For 9 crystals of space group R-3m that contain oxygen, the table gives minimum direct gaps. The values come from PBE0 calculations run in VASP. The structures used here had earlier been relaxed with PBEsol. Unlike the other columns, the mean atomic mass needs no calculation beyond the formula.

| crystal | minimum direct gap (eV) | mean atomic mass (u) |
|---|---|---|
| NaCoO2 | 5.0 | 28.48 |
| AgBiO2 | 3.8 | 87.21 |
| Cu3AgO2 | 2.7 | 55.08 |
| AgAu3O2 | 2.8 | 121.80 |
| LaCuO2 | 4.7 | 58.61 |
| Mg3ZnO4 | 5.9 | 25.29 |
| LiCoO2 | 5.1 | 24.47 |
| KCoO2 | 5.0 | 32.51 |
| InCuO2 | 3.4 | 52.59 |

Crystals with a larger minimum direct gap mostly have a lower mean atomic mass. The trend does not hold for AgBiO2 and Cu3AgO2. Although the minimum direct gap of AgBiO2 is larger (3.8 eV versus 2.7 eV), its mean atomic mass is higher (87.21 u versus 55.08 u). LaCuO2 and InCuO2 are another exception. LaCuO2 has the larger minimum direct gap (4.7 eV against 3.4 eV), yet its mean atomic mass is higher, at 58.61 u compared with 52.59 u. For the 3 entries that contain silver, the mean minimum direct gap comes to 3.1 eV, while the rest come to 4.8 eV.